For each of 10 point defects in crystals that contain zinc, the table gives the gap between filled and empty levels and defect formation energy as calculated with PBEsol in the unnamed code.

```
crystal	crystal structure	defect	gap between filled and empty levels (eV)	defect formation energy (eV)
CaMgZn4As4	P2/m	As-on-Zn antisite (4-fold site), cell of 30 atoms	0.000	1.96
KLaZnH6	P3m1	La vacancy, cell of 53 atoms	0.000	6.03
Zn2CdHg2Te5	Imm2	Hg interstitial, cell of 31 atoms	0.000	1.44
MgZnO2	P3m1	Zn vacancy, +2% biaxial strain in the (0001) plane, cell of 35 atoms	0.000	5.69
Ca3Zn2Cu2P4	P-3m1	Zn-on-Ca antisite (next to 6 Cu and 6 P), cell of 33 atoms	0.000	3.34
HgZnTe2	P6_3mc	Zn-on-Hg antisite, cell of 32 atoms	0.072	-0.54
MgZn4Cd3O8	Cm	Cd interstitial, cell of 33 atoms	0.111	3.15
Zn5Te2S3	C2	Zn vacancy (site 3 of 3), cell of 39 atoms	0.744	2.50
ZnCd3SeS3	Ima2	S-on-Se antisite, cell of 32 atoms	0.952	-0.23
ZnS	R3m	S interstitial, cell of 31 atoms	1.285	3.92
```

Crystals that contain sulfur (3 in the table) average 0.994 eV in gap between filled and empty levels, against 0.026 eV for the others. No trend linking defect formation energy to gap between filled and empty levels is evident in the data.

Energies are for neutral defects. Atoms removed or added are exchanged with the pure elements.